Using GPAW 26.7.0, the Fermi velocities of 8 crystals of three elements were calculated with PBEsol. The results are tabulated below. All structures had previously been relaxed using PBE. Unlike the other columns, the mean atomic mass follows from the formula alone.

```
crystal	mean atomic mass (u)	mean Fermi velocity (×10⁵ m/s)
HfTiGe2 (R-3m)	92.9	3.9
WMoN2 (Pmm2)	77.0	5.3
MnCo2Sb (Heusler)	73.6	4.3
CoNiMo (I4mm)	71.2	3.1
CrPtO2 (R-3m)	69.8	5.9
Co2PBr (P-6m2)	57.2	2.0
ZnCuO2 (P-4m2)	40.2	1.9
LiNiO2 (C2/m)	24.4	1.4
```

The Fermi velocity is highest for CrPtO2 and lowest for LiNiO2, with values of 5.9 ×10⁵ m/s and 1.4 ×10⁵ m/s respectively. In general, the mean atomic mass is higher where the Fermi velocity is higher. One exception is given by CrPtO2 and HfTiGe2, with values of Fermi velocity of 5.9 ×10⁵ m/s and 3.9 ×10⁵ m/s and values of mean atomic mass of 69.8 u and 92.9 u. Here the crystal with the higher Fermi velocity, CrPtO2, has the lower mean atomic mass.